**Calculated density of states near the Fermi level and work function for films with (10-10) faces that contain aluminium**

Here are the density of states near the Fermi level and work function for 11 films with (10-10) faces that contain aluminium. All values were calculated with r2SCAN, using GPAW 26.7.0.

```
crystal            crystal structure    film  DOS within 0.2 eV of the Fermi level (states/eV per atom)  work function (eV)
AlP(10-10)                 NiAs type  12.4 Å                                                       0.14                5.86
AlInAs2(10-10)                 P-3m1  10.0 Å                                                       0.42                5.29
MgAl2AgAu2(10-10)              P-3m1   7.8 Å                                                       0.23                4.49
Nb2Al3Cu(10-10)             P6_3/mmc  13.3 Å                                                       0.43                4.19
Nb2Al3Ni(10-10)             P6_3/mmc  13.3 Å                                                       0.51                4.10
Al5Mo(10-10)                  P6_322  12.7 Å                                                       0.31                4.09
Al(10-10)                        hcp   4.9 Å                                                       0.42                4.06
Ti3Al2Mo(10-10)                P-3m1  11.6 Å                                                       0.65                3.98
HfAlNi(10-10)                  P-62m  17.7 Å                                                       0.46                3.96
HfAl2(10-10)                P6_3/mmc   9.0 Å                                                       0.43                3.88
ZrAlNi(10-10)                  P-62m  11.8 Å                                                       0.61                3.70
```

Looking down the columns, the crystals with the larger work function usually have the lower density of states near the Fermi level. Compare Nb2Al3Ni(10-10) and HfAl2(10-10): the work function is larger for Nb2Al3Ni(10-10) (4.10 eV, against 3.88 eV), but the density of states near the Fermi level is higher (0.51 states/eV per atom, against 0.43 states/eV per atom). The same happens with Nb2Al3Cu(10-10) and Al5Mo(10-10). Although Nb2Al3Cu(10-10) has a larger work function than Al5Mo(10-10) (4.19 eV versus 4.09 eV), it has a density of states near the Fermi level of 0.43 states/eV per atom, which is higher than the 0.31 states/eV per atom found for Al5Mo(10-10). AlP(10-10) has the largest work function in the table, 5.86 eV, and ZrAlNi(10-10) the smallest, 3.70 eV.